Calculated volume per atom and density of crystals that contain arsenic

For 10 crystals that contain arsenic, volume per atom and density were computed with the chgnet package at the CHGNet 0.3.0 level and are collected below. The mean atomic mass is not a calculated result but follows from the formula.

| crystal | structure | volume per atom (Å³) | density (g/cm³) | mean atomic mass (u) |
|---|---|---|---|---|
| Al3As2PO12 | C2 | 14.73 | 2.84 | 25.2 |
| Li2MnFeAs2O8 | Pmc2_1 | 11.93 | 4.00 | 28.7 |
| Al2BAsP2 | Imm2 | 18.38 | 3.04 | 33.6 |
| NbAsO4 | Cmcm | 13.57 | 4.73 | 38.6 |
| TaAsO4 | Cmcm | 13.98 | 6.33 | 53.3 |
| BaFe2As2 | I4/mmm | 20.12 | 6.58 | 79.8 |
| Ga2InAs3 | I-4m2 | 25.76 | 5.15 | 79.8 |
| BaNi2As2 | I4/mmm | 20.31 | 6.62 | 80.9 |
| Ga5Sb3As2 | R3m | 27.25 | 5.26 | 86.4 |
| Ga4Sb3As | P-43m | 28.27 | 5.28 | 89.9 |

- Across the set, volume per atom spans 11.93 Å³ (Li2MnFeAs2O8) to 28.27 Å³ (Ga4Sb3As).
- Crystals with a larger volume per atom tend to have a higher mean atomic mass as well.
- For Al3As2PO12 and NbAsO4, the trend is reversed: 14.73 Å³ against 13.57 Å³ in volume per atom, but 25.2 u against 38.6 u in mean atomic mass, so the mean atomic mass of Al3As2PO12 is lower.
- The 3 crystals that contain gallium have a mean volume per atom of 27.09 Å³, the others 16.15 Å³.